Listed below are mean nearest-neighbour distance and surface energy of 13 films with (110) faces. Every value was calculated with PET-OMat-S using UPET.

```
crystal       crystal structure    film  mean nearest-neighbour distance (Å)  surface energy (J/m²)
Si(110)                I4_1/amd  21.9 Å                                 2.47                   1.08
NaC(110)               I4_1/acd   4.8 Å                                 1.88                   0.39
NiSi2(110)             fluorite  15.2 Å                                 2.32                   1.09
CoSi2(110)             fluorite   3.8 Å                                 2.28                   1.59
Co2Ag(110)               I4/mmm   3.8 Å                                 2.40                   1.61
ScAg(110)             CsCl type   7.3 Å                                 2.91                   1.03
WB(110)                I4_1/amd   6.6 Å                                 2.02                   2.30
CdGeAs2(110)              I-42d   8.4 Å                                 2.50                   0.44
RuOsB4(110)                Pmm2   7.3 Å                                 1.88                   1.79
La2Ni3(110)                Cmce   4.4 Å                                 2.51                   0.69
NiW(110)                 P4/mmm   7.5 Å                                 2.55                   2.68
CoMoSi(110)        half-Heusler   9.8 Å                                 2.34                   1.87
HfCo(110)             CsCl type   6.6 Å                                 2.64                   1.57
```

Here, knowing the mean nearest-neighbour distance of a crystal says little about its surface energy. The mean nearest-neighbour distance hardly separates La2Ni3(110) (2.51 Å) from NiW(110) (2.55 Å). Their surface energy, however, does: 0.69 J/m² for La2Ni3(110) and 2.68 J/m² for NiW(110). At the top of the range, NiW(110) reaches a surface energy of 2.68 J/m². At the bottom stands NaC(110) with 0.39 J/m².